The table below lists the lattice thermal conductivity at 300 K and volume per atom of 17 crystals of space group C2/m. All values were calculated with r2SCAN in the unnamed plane-wave code.

| crystal | lattice thermal conductivity at 300 K (W/(m K)) | volume per atom (Å³) |
|---|---|---|
| SnPb3Te4 | 0.7 | 34.2 |
| SiGePb | 12.9 | 27.0 |
| SiGeSn | 27.6 | 25.5 |
| Si4Sn | 39.1 | 22.7 |
| Si4Ge | 57.8 | 20.6 |
| Ba2Nb2O7 | 1.9 | 20.4 |
| Mg5CdS6 | 4.6 | 18.1 |
| Ca2Nb2O7 | 4.7 | 16.0 |
| NbInO4 | 6.7 | 14.3 |
| Lu2Si2O7 | 10.0 | 12.5 |
| YSc2In2N5 | 8.2 | 12.5 |
| NbGaO4 | 9.1 | 12.4 |
| HfSn3O8 | 27.4 | 12.2 |
| NbAlO4 | 16.7 | 11.8 |
| Sc2AlIn2N5 | 6.1 | 11.3 |
| Sc2Al2InN5 | 6.2 | 10.5 |
| Si3GeO8 | 43.6 | 8.2 |

The crystal with the highest lattice thermal conductivity at 300 K is Si4Ge (57.8 W/(m K)), and the one with the lowest lattice thermal conductivity at 300 K is SnPb3Te4 (0.7 W/(m K)). If we compare the volume per atom with the lattice thermal conductivity at 300 K, no clear pattern appears. Knowing one of them here does not tell us much about the other.

Taking the mean lattice thermal conductivity at 300 K over the 4 crystals that contain germanium gives 35.5 W/(m K). For the remaining crystals, the mean is 10.9 W/(m K). Si4Ge and Ba2Nb2O7 have nearly the same volume per atom, 20.6 Å³ and 20.4 Å³, but their lattice thermal conductivity at 300 K differs clearly: 57.8 W/(m K) against 1.9 W/(m K). Consider the series NbAlO4 16.7 W/(m K), NbGaO4 9.1 W/(m K), NbInO4 6.7 W/(m K). Only one element changes here, each time to the next one down the same group, and the lattice thermal conductivity at 300 K goes down at each step.

Calculations of this kind do not tell us whether all of these crystals can actually be made. Some of them exist only on paper.